Calculated density, formation energy and volume per atom of crystals of space group P31m

The table collects the calculated density, formation energy and volume per atom of 14 crystals of space group P31m, obtained with MACE-MPA-0 as implemented in MACE.

| crystal | density (g/cm³) | formation energy (eV/atom) | volume per atom (Å³) |
|---|---|---|---|
| Mg6TeSe5 | 3.279 | -1.200 | 28.20 |
| K3As5O9 | 2.943 | -1.574 | 21.10 |
| Cd5CuO6 | 6.207 | -1.015 | 16.09 |
| SiSn5C6 | 6.272 | 0.584 | 15.31 |
| Nb5Mn5Si6 | 6.516 | -0.436 | 14.46 |
| Zn2CdO3 | 5.832 | -1.406 | 13.82 |
| Lu2Y3AlO9 | 6.632 | -3.578 | 13.15 |
| AlGa3In2N6 | 5.950 | -0.470 | 12.79 |
| Fe3Co3NiPd2 | 9.097 | 0.066 | 12.49 |
| Si6GeC5 | 3.413 | 0.033 | 12.21 |
| Zn5BeO6 | 5.264 | -1.761 | 11.35 |
| Hf3W2MoC3N3 | 13.237 | -0.552 | 11.26 |
| Sc3Al3GaB5N12 | 3.700 | -0.913 | 9.49 |
| ZnBe5O6 | 3.646 | -2.624 | 7.83 |

Values of the volume per atom range from 7.83 Å³ for ZnBe5O6 to 28.20 Å³ for Mg6TeSe5. A clear correlation between density and volume per atom is not found in the present data. Dividing the mean atomic mass by the volume per atom gives the density. If u and Å³ are used, the result is multiplied by 1.6605 to be expressed in g/cm³.